This data set contains 17 point defects in crystals that contain barium. For each, VASP with PBEsol provides the calculated density of states near the Fermi level and distance to the site's neighbours.

```
crystal    crystal structure                                              defect  DOS within 0.4 eV of the Fermi level (states/eV per atom)  mean distance to neighbours (Å)
BaMg2               P6_3/mmc                          Sr-doped, cell of 36 atoms                                                      0.834                            3.832
BaHgPb                  C2/m                                            12.5% Sr                                                      0.347                            3.820
BaAl4                 I4/mmm                                               20% K                                                      0.273                            3.527
BaN2                    C2/c                                            12.5% Zr                                                      0.508                            2.693
Ba3Al2Si2               Immm                                              10% Ge                                                      0.532                            2.564
BaCu2As2              I4/mmm                          Sn-doped, cell of 25 atoms                                                      0.403                            2.618
Ba2TaSnO6             P4/mmm                                               25% K                                                      0.076                            2.935
BaSn5                 P6/mmm                                              20% Ge                                                      0.471                            2.962
BaIr2P2               I4/mmm                                              10% As                                                      0.459                            2.491
Ba2Bi                 I4/mmm                                              10% Sn                                                      0.598                            3.636
BaMoO3                  Cmmm       25% Sc, +2% biaxial strain in the (110) plane                                                      0.277                            2.091
BaRu2As2              I4/mmm                                              25% Zn                                                      0.540                            2.504
BaAg5                 P6/mmm  6.67% Zn, −0.8% biaxial strain in the (0001) plane                                                      0.439                            2.761
KBaNa4                 P-6m2                                            12.5% Hf                                                      0.969                            3.518
BaNiS2                P4/nmm                                              25% Fe                                                      0.525                            2.279
BaPtSi3                 I4mm                          La-doped, cell of 25 atoms                                                      0.315                            3.307
Ba2NbFeO6             P4/mmm                                            4.17% Cl                                                      0.211                            2.400
```

Across these crystals, the density of states near the Fermi level and the distance to the site's neighbours do not relate in any obvious pattern. The mean distance to the site's neighbours is 2.475 Å among the 3 crystals that contain oxygen and 3.037 Å among the others. The table's largest distance to the site's neighbours belongs to Sr-doped BaMg2 (3.832 Å), its smallest to BaMoO3 with 25% Sc (2.091 Å). Nearly equal densities of states near the Fermi level (0.273 states/eV per atom for BaAl4 with 20% K, 0.277 states/eV per atom for BaMoO3 with 25% Sc) go with clearly different distances to the site's neighbours (3.527 Å and 2.091 Å).